**Crystals that contain gallium: formation energy and band gap**

For this comparison I took 11 crystals that contain gallium and calculated their formation energy and band gap with r2SCAN+D3(BJ), using GPAW. The mean atomic mass is not a result of the calculations. I read it off the formula.

| crystal | structure | formation energy (eV/atom) | mean atomic mass (u) | band gap (eV) |
|---|---|---|---|---|
| GaAlP2 | P-4m2 | -0.62 | 39.7 | 1.91 |
| GaTlS2 | P-6m2 | -0.52 | 84.6 | 0.74 |
| GaSbTeSe2 | P3m1 | -0.29 | 95.4 | 0.00 |
| Ga2TeSe | Cm | -0.54 | 86.5 | 1.46 |
| Ga2AsP | R3m | -0.47 | 61.3 | 1.53 |
| GaB3P4 | P-43m | -0.26 | 28.3 | 0.56 |
| Ga5InS6 | Cm | -0.81 | 54.6 | 1.92 |
| GaIn3Se2S2 | P3m1 | -0.71 | 79.5 | 1.13 |
| GaInSe2 | R3m | -0.65 | 85.6 | 0.91 |
| Ga2InTeSe2 | Cm | -0.57 | 90.0 | 0.90 |
| Al3GaAs2P2 | P3m1 | -0.61 | 45.3 | 1.73 |

Crystals with a larger band gap mostly turn out to have a lower formation energy. Ga2AsP and GaInSe2 break the pattern. With 1.53 eV, Ga2AsP has the larger band gap (against 0.91 eV for GaInSe2), while its formation energy of -0.47 eV/atom is higher than the -0.65 eV/atom of GaInSe2. Al3GaAs2P2 and GaIn3Se2S2 also go against the trend. With 1.73 eV, the band gap of Al3GaAs2P2 is larger than the 1.13 eV of GaIn3Se2S2, but its formation energy is higher, at -0.61 eV/atom compared with -0.71 eV/atom. Of all the crystals in the table, Ga5InS6 has the largest band gap, 1.92 eV. The smallest band gap, 0.00 eV, belongs to GaSbTeSe2.

Calculations like these cannot tell us whether all of these crystals can actually be made, and some of them exist only on paper.